This table gathers the maximum shift of a host atom and outward shift of the neighbours of 19 point defects in crystals that contain oxygen, all computed at the SevenNet-0 level with SevenNet.

```
crystal     crystal structure                                               defect  max. shift of a host atom (Å)  mean outward shift of neighbours (Å)
Zn2Al3GaO8                 Cm           Al vacancy (site 2 of 3), cell of 27 atoms                            0.3                                 0.246
ScFeO3                    R3c                         Sc vacancy, cell of 39 atoms                            0.3                                 0.212
ZnIn2O4                spinel                         In vacancy, cell of 27 atoms                            0.2                                 0.194
AlGaIn2O6               P-6m2                         In vacancy, cell of 39 atoms                            0.2                                 0.190
Mn3O4                I4_1/amd           Mn vacancy (site 1 of 2), cell of 27 atoms                            0.4                                 0.177
Al3InO6                    R3                         In vacancy, cell of 39 atoms                            0.2                                 0.092
SiGeO4                   Cmmm                  Ge-on-Si antisite, cell of 48 atoms                            0.1                                 0.075
HfTi2WO8                 Cmm2    Hf-on-Ti antisite (site 1 of 2), cell of 24 atoms                            0.1                                 0.074
Co3O4                   Fd-3m           Co vacancy (4-fold site), cell of 27 atoms                            0.1                                 0.072
Li2TaNbO6                  R3    Nb-on-Li antisite (site 1 of 2), cell of 40 atoms                            0.2                                 0.025
ZrHfO4                 I4_1md                  Zr-on-Hf antisite, cell of 24 atoms                            0.0                                 0.023
LiCrO2                   C2/m                  Cr-on-Li antisite, cell of 32 atoms                            0.1                                 0.018
MgZn3Cd2O6               C222    Mg-on-Zn antisite (site 2 of 2), cell of 24 atoms                            0.0                                -0.015
Zr3HfO8                  Pmm2    Hf-on-Zr antisite (site 1 of 2), cell of 24 atoms                            0.1                                -0.040
ZrHf3O8                 I-42m  O vacancy (next to 1 Hf and 1 Zr), cell of 23 atoms                            0.2                                -0.101
GeSn3O8                  P2/m    Ge-on-Sn antisite (site 2 of 2), cell of 24 atoms                            0.1                                -0.113
ScZn3GaO6                 R3m            O vacancy (site 3 of 6), cell of 32 atoms                            0.3                                -0.125
ScAl2GaO6                  R3                  Al-on-Sc antisite, cell of 40 atoms                            0.2                                -0.206
CsLiSO4                  P6_3                          S vacancy, cell of 27 atoms                            0.5                                -0.224
```

The largest outward shift of the neighbours in the table belongs to the Al vacancy in Zn2Al3GaO8 (0.246 Å), the smallest to the S vacancy in CsLiSO4 (-0.224 Å). No consistent connection between outward shift of the neighbours and maximum shift of a host atom can be read from these values.